For 15 crystals that contain germanium, the table gives the band gaps obtained from TPSS calculations in VASP. All calculations start from structures previously relaxed with LDA. Unlike the other columns, the mean atomic mass comes from the formula rather than from the calculations.

| crystal | structure | mean atomic mass (u) | band gap (eV) |
|---|---|---|---|
| GePb2C | Pmn2_1 | 124.8 | 0.0 |
| Cd4GeTe2S3 | I4mm | 87.4 | 0.0 |
| GeBiSbS4 | I-4m2 | 75.9 | 0.0 |
| InGeBiS4 | I-4m2 | 75.0 | 0.0 |
| Si3Ge5 | R3m | 55.9 | 0.3 |
| HfGeO4 | Cmmm | 52.5 | 1.9 |
| HfSiGeO6 | P2 | 41.7 | 5.0 |
| Si3Ge3C2 | P3m1 | 40.8 | 0.0 |
| In2SiGeO7 | Cm | 40.2 | 2.9 |
| Ge3N4 | P6_3/m | 39.1 | 2.3 |
| Ge3N4 | I-43d | 39.1 | 2.0 |
| Si14GeSn | P-42m | 36.5 | 0.3 |
| SiGeSnO6 | P2 | 35.0 | 3.4 |
| GeO2 | rutile | 34.9 | 2.0 |
| SiGeO4 | I4_1md | 27.5 | 3.5 |

In general, a higher mean atomic mass goes with a smaller band gap in this table. With a mean atomic mass of 41.7 u, HfSiGeO6 exceeds GeO2 (34.9 u) in this respect, yet the band gap of HfSiGeO6, 5.0 eV, is larger than that of GeO2, 2.0 eV. Also at odds with the tendency are Si3Ge5 and Si3Ge3C2. With 55.9 u against 40.8 u, Si3Ge5 has the higher mean atomic mass, while its band gap is larger (0.3 eV compared with 0.0 eV for Si3Ge3C2). Nearly equal in mean atomic mass, at 40.8 u and 40.2 u, Si3Ge3C2 and In2SiGeO7 still differ clearly in band gap, at 0.0 eV and 2.9 eV. On average, the band gap is 3.1 eV for the 6 crystals that contain oxygen and 0.5 eV for the rest.